Films that contain antimony: electron affinity, mean nearest-neighbour distance and ionisation energy

This table covers 9 films that contain antimony. Its columns give the electron affinity, mean nearest-neighbour distance and ionisation energy. The numbers come from r2SCAN+rVV10 calculations run in the unnamed code.

| crystal | crystal structure | film | electron affinity (eV) | mean nearest-neighbour distance (Å) | ionisation energy (eV) |
|---|---|---|---|---|---|
| In6SbAs2P3(10-10) | P31m | 12.8 Å | 4.0 | 2.5686 | 5.17 |
| YPtSb(110) | half-Heusler | 4.6 Å | 3.3 | 2.6778 | 3.50 |
| Al4SbAsP2(11-20) | R3m | 8.0 Å | 4.2 | 2.3873 | 5.41 |
| Al4SbAs3(10-10) | – | 14 Å, Sb at the surface | 3.8 | 2.4643 | 4.66 |
| In3SbAsP(100) | Imm2 | 8.7 Å | 4.0 | 2.6146 | 4.91 |
| Sr2Ca2BiSbO(100) | I4mm | 9.5 Å | 2.6 | 2.7228 | 2.75 |
| Tl5Bi3Sb2Te10(11-20) | – | 11 Å, Sb at the surface | 4.4 | 3.0833 | 4.52 |
| BaSrCa2Sb2O(100) | I4mm | 9.6 Å | 2.2 | 2.7353 | 2.62 |
| CuSbS2(100) | Pnma | 9.0 Å | 4.8 | 2.3346 | 5.14 |

Which crystal has the largest electron affinity? The answer is CuSbS2(100), with 4.8 eV. The smallest electron affinity is found for BaSrCa2Sb2O(100), with 2.2 eV. The ionisation energy and the electron affinity tend to move together. Where the ionisation energy is higher, the electron affinity is usually larger too. A few crystals may not follow this. Here is one exception. The ionisation energy of In6SbAs2P3(10-10) is 5.17 eV, and that of Tl5Bi3Sb2Te10(11-20) is 4.52 eV. So In6SbAs2P3(10-10) has the higher ionisation energy. But the electron affinity of In6SbAs2P3(10-10) is smaller: 4.0 eV, compared with 4.4 eV for Tl5Bi3Sb2Te10(11-20). Likewise, Al4SbAsP2(11-20) and CuSbS2(100) do not fit the tendency. The ionisation energy of Al4SbAsP2(11-20), 5.41 eV, is higher than the 5.14 eV of CuSbS2(100). Even so, Al4SbAsP2(11-20) has the smaller electron affinity. Its value is 4.2 eV, while CuSbS2(100) has 4.8 eV.